### Band gaps for a set of crystals of space group Cm

We calculated the band gaps of 16 crystals of space group Cm with HSE06@PBE, using GPAW. The results are collected in the table. The calculations used structures that had first been relaxed with r2SCAN. The mean atomic mass column needs no calculation, since it follows from the formula alone.

| crystal | band gap (eV) | mean atomic mass (u) |
|---|---|---|
| Ta2O5 | 4.98 | 63.13 |
| Ca4IBr7 | 5.19 | 70.55 |
| YAlO3 | 4.13 | 32.78 |
| MgCd2HgS4 | 2.03 | 72.24 |
| GaIn3P4 | 1.31 | 67.26 |
| Al2In2BP5 | 1.54 | 44.93 |
| MgZnCd4Te6 | 1.64 | 108.74 |
| GaBAs2 | 0.92 | 57.59 |
| Si7Sn | 0.67 | 39.41 |
| Al4In2As3P3 | 2.13 | 54.60 |
| ZnBeTeS | 2.54 | 58.51 |
| Si2Sn2SO7 | 2.29 | 36.47 |
| HgZnTe2 | 0.91 | 130.29 |
| Zn3CdO4 | 1.93 | 46.57 |
| Ge2SnS3 | 0.42 | 60.02 |
| Si2Ge2Sn | 0.78 | 64.03 |

For this set of crystals, the band gap and the mean atomic mass appear to vary independently of each other. Averaged over the 4 crystals that contain oxygen, the band gap is 3.33 eV. The remaining crystals give a mean of 1.67 eV. The band gap ranges from 0.42 eV for Ge2SnS3 to 5.19 eV for Ca4IBr7. The band gap hardly differs between GaBAs2 (0.92 eV) and HgZnTe2 (0.91 eV), while the mean atomic mass does: 57.59 u for GaBAs2, 130.29 u for HgZnTe2.

These calculations say nothing about whether all of the crystals can be made, and several of them exist only on paper.